## The electron mean free path at 300 K, lattice parameter a and maximum zone-centre phonon frequency without LO shift of crystals of space group Fm-3m

This table brings together 13 crystals of space group Fm-3m and their electron mean free path at 300 K, lattice parameter a and maximum zone-centre phonon frequency without LO shift. The numbers come from PBEsol calculations run in the unnamed code.

<table>
<tr><th>crystal</th><th>electron mean free path at 300 K (nm)</th><th>a (Å)</th><th>max. phonon at Γ, no LO shift (cm⁻¹)</th></tr>
<tr><td>Ba2ZrTaO6</td><td>14.93</td><td>8.2506</td><td>764.79</td></tr>
<tr><td>Ba2HfTaO6</td><td>14.35</td><td>8.2249</td><td>776.61</td></tr>
<tr><td>AlAg7</td><td>24.20</td><td>8.0779</td><td>198.43</td></tr>
<tr><td>Ba2TiTaO6</td><td>15.55</td><td>8.0503</td><td>743.27</td></tr>
<tr><td>Pt7Sn</td><td>3.98</td><td>7.9238</td><td>192.73</td></tr>
<tr><td>Al7Pt</td><td>8.50</td><td>7.8966</td><td>372.93</td></tr>
<tr><td>InPd7</td><td>7.30</td><td>7.8382</td><td>226.20</td></tr>
<tr><td>K2NbRuO6</td><td>10.69</td><td>7.8310</td><td>835.81</td></tr>
<tr><td>TiPd7</td><td>6.33</td><td>7.7483</td><td>243.11</td></tr>
<tr><td>Rh7Sn</td><td>6.58</td><td>7.6777</td><td>258.43</td></tr>
<tr><td>TiIr7</td><td>9.80</td><td>7.6614</td><td>216.92</td></tr>
<tr><td>TaNb3</td><td>2.90</td><td>6.5486</td><td>210.35</td></tr>
<tr><td>Ta3W</td><td>6.04</td><td>6.4857</td><td>183.89</td></tr>
</table>

The lattice parameter a and the electron mean free path at 300 K mostly go up together in this table: a larger lattice parameter a usually comes with a longer electron mean free path at 300 K. Not every crystal fits, though. Pt7Sn has a larger lattice parameter a than TiIr7 (7.9238 Å against 7.6614 Å), yet a shorter electron mean free path at 300 K (3.98 nm against 9.80 nm). Ba2TiTaO6 15.55 nm, Ba2ZrTaO6 14.93 nm, Ba2HfTaO6 14.35 nm: along this series, where one element moves down its group, the electron mean free path at 300 K falls at every step. The electron mean free path at 300 K ranges from 2.90 nm for TaNb3 up to 24.20 nm for AlAg7. AlAg7 and Ba2TiTaO6 have nearly the same lattice parameter a (8.0779 Å and 8.0503 Å), but their electron mean free path at 300 K differs clearly (24.20 nm against 15.55 nm).